**Table of calculated formation energy, density and volume per atom: crystals that contain palladium**

This memo collects calculated formation energy, density and volume per atom for 17 crystals that contain palladium. The calculations were run with PET-OMat-S in UPET.

| crystal | structure | formation energy (eV/atom) | density (g/cm³) | volume per atom (Å³) |
|---|---|---|---|---|
| SrZrPd2Bi2 | R3m | −0.6472 | 8.516 | 26.31 |
| Pd5Pt3Se8 | P1 | −0.3199 | 8.896 | 20.41 |
| In2AgAuPd2 | P-6m2 | −0.2636 | 11.282 | 18.33 |
| In2Ni3Pd | P-6m2 | −0.1120 | 8.555 | 16.57 |
| AgPd2Ge | Heusler | −0.2346 | 10.224 | 15.97 |
| NiPd3Ge4 | Pm | −0.3913 | 8.718 | 15.92 |
| MnPd | C2/m | −0.1466 | 8.764 | 15.29 |
| Pd4S | P-42_1c | −0.1807 | 10.012 | 15.18 |
| VPd3 | I4/mmm | −0.2593 | 10.513 | 14.62 |
| Pd5PtSi3 | Amm2 | −0.7049 | 10.306 | 14.53 |
| Ni2PdSn | Heusler | −0.2225 | 10.055 | 14.14 |
| CoNiPdSi6 | Imm2 | −0.3487 | 5.187 | 13.96 |
| Ni3PdSi2Ge2 | Pm | −0.3685 | 7.350 | 13.67 |
| Al2Ni5Pd | I4/mmm | −0.4325 | 7.910 | 11.91 |
| FeCo3Ni3Pd2 | P31m | 0.0262 | 9.641 | 11.90 |
| Ni4Pd | C2/m | 0.0323 | 9.626 | 11.77 |
| MnFe2Ni8Pd | P4mm | −0.0887 | 8.929 | 11.51 |

At the upper end of the density values is In2AgAuPd2, with 11.282 g/cm³. At the lower end is CoNiPdSi6, with 5.187 g/cm³. Knowing the density of a crystal in this table says little about its formation energy.

The mean density is 7.614 g/cm³ for the 3 crystals that contain silicon, and 9.403 g/cm³ for all the others. The density of AgPd2Ge (10.224 g/cm³) is close to that of Pd5PtSi3 (10.306 g/cm³), but the formation energy is clearly different, at −0.2346 eV/atom against −0.7049 eV/atom.